## Maximum shift of a host atom, maximum atomic spin moment and outward shift of the neighbours of potassium vacancies

The maximum shift of a host atom, maximum atomic spin moment and outward shift of the neighbours of 8 potassium vacancies are listed in the table below. All values were calculated at the PBEsol level with Quantum ESPRESSO 7.5.

```
crystal	crystal structure	defect	max. shift of a host atom (Å)	max. spin moment of an atom (μB)	mean outward shift of neighbours (Å)
KHF2	I4/mcm	K vacancy, cell of 31 atoms	0.25	0.042	0.15
K2GeF6	P-3m1	K vacancy, cell of 26 atoms	0.20	0.062	0.05
CsKF2	P4/mmm	K vacancy, cell of 31 atoms	0.33	0.077	0.31
K3NbO8	I-42m	K vacancy (12-fold site), cell of 23 atoms	0.12	0.080	0.05
K4NaCl5	C2/m	K vacancy (site 2 of 2), cell of 29 atoms	0.19	0.117	0.13
K2PdCl4	P4/mmm	K vacancy, +0.75% biaxial strain in the (001) plane, cell of 27 atoms	0.17	0.122	0.07
K4PtGeF12	P-3m1	K vacancy (site 2 of 2), cell of 35 atoms	0.21	0.276	0.05
KMnO2	Pnma	K vacancy, cell of 31 atoms	1.44	2.994	0.20
```

The maximum atomic spin moment ranges from 0.042 μB for the K vacancy in KHF2 to 2.994 μB for the K vacancy in KMnO2. No consistent trend linking the maximum shift of a host atom to the maximum atomic spin moment can be identified from the values listed.